## Computed defect formation energy and density of states near the Fermi level for a set of point defects in crystals that contain silicon

The following table holds the defect formation energy and density of states near the Fermi level of 8 point defects in crystals that contain silicon. The values come from calculations in VASP 6.6.1 with PBE.

| crystal | crystal structure | defect | defect formation energy (eV) | DOS within 0.4 eV of the Fermi level (states/eV per atom) |
|---|---|---|---|---|
| Ca3LaSi8 | P-4m2 | O interstitial, cell of 25 atoms | −3.139 | 0.29 |
| Si6SnC | R3m | Si vacancy (next to 3 Si and 1 Sn), cell of 31 atoms | 1.158 | 0.24 |
| WSiC2 | P6_3mc | C vacancy (next to 3 Si and 1 W), cell of 31 atoms | 1.406 | 0.41 |
| TaSi3C4 | P3m1 | Ta-on-Si antisite (site 1 of 3), cell of 32 atoms | 2.021 | 0.23 |
| Ni5Pt3Si8 | Pm | Si interstitial, cell of 33 atoms | 2.272 | 0.30 |
| Co3NiSi8 | Pmmm | Co vacancy (site 1 of 2), cell of 23 atoms | 2.521 | 0.26 |
| ZrSiC2 | Pmc2_1 | C-on-Si antisite, cell of 32 atoms | 2.730 | 0.06 |
| Ni3IrSi4 | Pm | Si-on-Ir antisite, cell of 32 atoms | 2.990 | 0.35 |

No consistent trend connects the density of states near the Fermi level with the defect formation energy here. The density of states near the Fermi level ranges from 0.06 states/eV per atom for the C-on-Si antisite in ZrSiC2 to 0.41 states/eV per atom for the C vacancy in WSiC2.